# Calculated values: defect formation energy, maximum atomic spin moment and maximum shift of a host atom of point defects in crystals that contain nickel

The table lists the defect formation energy, maximum atomic spin moment and maximum shift of a host atom of 6 point defects in crystals that contain nickel, calculated with LDA in the unnamed code.

| crystal | crystal structure | defect | defect formation energy (eV) | max. spin moment of an atom (μB) | max. shift of a host atom (Å) |
|---|---|---|---|---|---|
| MnCoNi3Pt3 | P-4m2 | Pt-on-Ni antisite (next to 2 Co, 2 Mn, 2 Ni and 6 Pt), cell of 32 atoms | 0.087 | 2.84 | 0.063 |
| Fe2Co3Ni3 | P-4m2 | H interstitial, cell of 33 atoms | −0.199 | 2.57 | 0.060 |
| Fe3CoNiPt | P3m1 | Co-on-Fe antisite (next to 3 Co, 6 Fe, 3 Ni and 2 Pt), cell of 36 atoms | −0.067 | 2.53 | 0.015 |
| Li2FeNiO4 | I-4m2 | Li vacancy (site 1 of 2), cell of 31 atoms | 3.106 | 2.18 | 0.100 |
| FeCoNi | Imm2 | B interstitial, cell of 28 atoms | 0.107 | 2.14 | 0.157 |
| ZrNi5 | F-43m | Ni vacancy (6-fold site), cell of 23 atoms | 1.361 | 0.00 | 0.070 |

In most pairs of crystals, the one whose maximum atomic spin moment is larger has the lower defect formation energy. The Pt-on-Ni antisite in MnCoNi3Pt3 has a larger maximum atomic spin moment than the H interstitial in Fe2Co3Ni3 (2.84 μB against 2.57 μB), yet its defect formation energy is higher, at 0.087 eV against −0.199 eV. Although their maximum atomic spin moment is almost equal (2.18 μB for the Li vacancy in Li2FeNiO4, 2.14 μB for the B interstitial in FeCoNi), the two crystals differ markedly in defect formation energy, with 3.106 eV and 0.107 eV. The energies listed apply to neutral defects, taking the pure elements as the source and sink of exchanged atoms.